Fermi velocity and mean nearest-neighbour distance in crystals of space group Cmmm that contain aluminium, computed values

Calculated values only: Fermi velocity and mean nearest-neighbour distance of 10 crystals of space group Cmmm that contain aluminium, obtained with VASP at the PBEsol level.

<table>
<tr><th>crystal</th><th>mean Fermi velocity (×10⁵ m/s)</th><th>mean nearest-neighbour distance (Å)</th></tr>
<tr><td>ZnAl</td><td>13.469</td><td>2.639</td></tr>
<tr><td>Al3In</td><td>11.451</td><td>2.972</td></tr>
<tr><td>MgAl3</td><td>9.972</td><td>2.905</td></tr>
<tr><td>AlCu</td><td>8.521</td><td>2.505</td></tr>
<tr><td>Al3Pt</td><td>7.668</td><td>2.648</td></tr>
<tr><td>NbAl</td><td>5.406</td><td>2.797</td></tr>
<tr><td>TiTaAl2</td><td>4.396</td><td>2.798</td></tr>
<tr><td>TiNbAl2</td><td>4.219</td><td>2.793</td></tr>
<tr><td>Ti2AlCu</td><td>3.021</td><td>2.662</td></tr>
<tr><td>AlCo2Mo</td><td>2.743</td><td>2.532</td></tr>
</table>

The Fermi velocity and the mean nearest-neighbour distance do not follow each other in any clear way here. The mean nearest-neighbour distance ranges from 2.505 Å for AlCu to 2.972 Å for Al3In.